## Net spin moments per atom in a set of crystals that contain copper

For this report, the net spin moments per atom of 6 crystals that contain copper were calculated with rev-vdW-DF2 using VASP 6.6.1, and the results are collected in the following table. For the structures, I used geometries that had been relaxed earlier with PBE. It should be said that the mean atomic mass does not come from the calculations but simply from the formula of each crystal.

```
crystal             net moment per atom (μB)  mean atomic mass (u)
CoCu (Cmmm)                            0.801                 61.24
Nb2Co8CuMo (P-4m2)                     0.484                 68.06
MnCuP (P-62m)                          0.822                 49.82
Co4Cu7Si (P-43m)                       0.331                 59.05
MnCuSb (I-4m2)                         0.000                 80.08
CoCu2 (fluorite)                       0.560                 62.01
```

In most cases, the crystals with a higher mean atomic mass are the ones whose net spin moment per atom is smaller, so the two properties tend to change in opposite directions. Not all crystals fit this pattern, as the case of CoCu2 and Co4Cu7Si shows: the mean atomic mass of CoCu2 is higher (62.01 u against 59.05 u), while its net spin moment per atom is larger (0.560 μB against 0.331 μB). The net spin moment per atom ranges from 0.000 μB for MnCuSb, which has the smallest net spin moment per atom, up to 0.822 μB for MnCuP, which has the largest net spin moment per atom.